Change in volume per atom and distance to the site's neighbours results for point defects in crystals that contain antimony

For 12 point defects in crystals that contain antimony, the change in volume per atom and distance to the site's neighbours were calculated at the SevenNet-l3i5 level in SevenNet 0.13.0. The results are tabulated below.

| crystal | crystal structure | defect | change in volume (%) | mean distance to neighbours (Å) |
|---|---|---|---|---|
| KSb2 | C2/m | 16.7% Sr | -2.5 | 3.794 |
| YSb | zinc blende | La-doped, cell of 32 atoms | 0.6 | 3.127 |
| Pa3Sb4 | I-43d | 8.33% Zr | -1.2 | 3.105 |
| Ag12Sn3Sb | Pmm2 | 4.17% Mg | 0.4 | 3.030 |
| Ga2In3Sb5 | R3m | 11.1% Cd | -0.1 | 2.819 |
| In4Sb3As | Amm2 | 25% Cd | -1.0 | 2.783 |
| CaZn2Sb2 | P-3m1 | Ga-doped, cell of 30 atoms | 0.7 | 2.765 |
| Cu8SbAs3 | Amm2 | Sn-doped, cell of 24 atoms | 1.7 | 2.740 |
| GaSb | zinc blende | S-doped, cell of 32 atoms | -1.6 | 2.535 |
| Al3In2SbAs4 | R3m | Si-doped, cell of 30 atoms | 0.3 | 2.508 |
| SrCuSb | P6_3/mmc | Ge-doped, cell of 24 atoms | -1.4 | 2.442 |
| Cu3SbS4 | I-42m | Ti-doped, cell of 32 atoms | -1.9 | 2.310 |

The data showed no consistent trend between the change in volume per atom and the distance to the site's neighbours. Averaged over the 3 crystals that contain copper, the distance to the site's neighbours was 2.497 Å. For the rest it was 2.941 Å.